Crystals that contain sulfur, calculated elastic constant C11, Poisson's ratio and Debye temperature

We calculated the elastic constant C11, Poisson's ratio and Debye temperature of 11 crystals that contain sulfur with PET-MAD-S 1.6, using UPET. The results are collected in the table.

| crystal | structure | C11 (GPa) | Poisson's ratio | elastic Debye temperature (K) |
|---|---|---|---|---|
| Y3GaCdS7 | P6_3 | 96 | 0.25 | 332.2 |
| Zr3PtS8 | R-3m | 87 | 0.25 | 276.1 |
| AlGaAg2S4 | I-4 | 84 | 0.35 | 263.8 |
| SnPb6S7 | R-3m | 91 | 0.29 | 219.0 |
| ZnHgS2 | P6_3mc | 86 | 0.35 | 216.8 |
| Cd2HgS3 | P3m1 | 83 | 0.39 | 176.2 |
| Pb5Te4S | I4/mmm | 67 | 0.28 | 165.8 |
| Hg4TeSeS2 | P3m1 | 66 | 0.36 | 148.2 |
| Hg5TeS4 | I-4m2 | 76 | 0.38 | 146.3 |
| Hg3SeS2 | I-4m2 | 73 | 0.39 | 143.7 |
| Ag3SCl | R3 | 54 | 0.41 | 139.6 |

Crystals with a higher elastic constant C11 mostly had a higher Debye temperature as well, though not in every case. An exception to this was found in Hg5TeS4 compared with Pb5Te4S: 76 GPa against 67 GPa for the elastic constant C11, which is higher for Hg5TeS4, but 146.3 K against 165.8 K for the Debye temperature, which is lower for Hg5TeS4. The elastic constant C11 ranged from 54 GPa for Ag3SCl to 96 GPa for Y3GaCdS7. A similar elastic constant C11 did not mean a similar Debye temperature: AlGaAg2S4 had 84 GPa and 263.8 K, Cd2HgS3 had 83 GPa and 176.2 K. For the 3 crystals that contain tellurium, the mean elastic constant C11 came to 70 GPa, compared with 82 GPa for the others.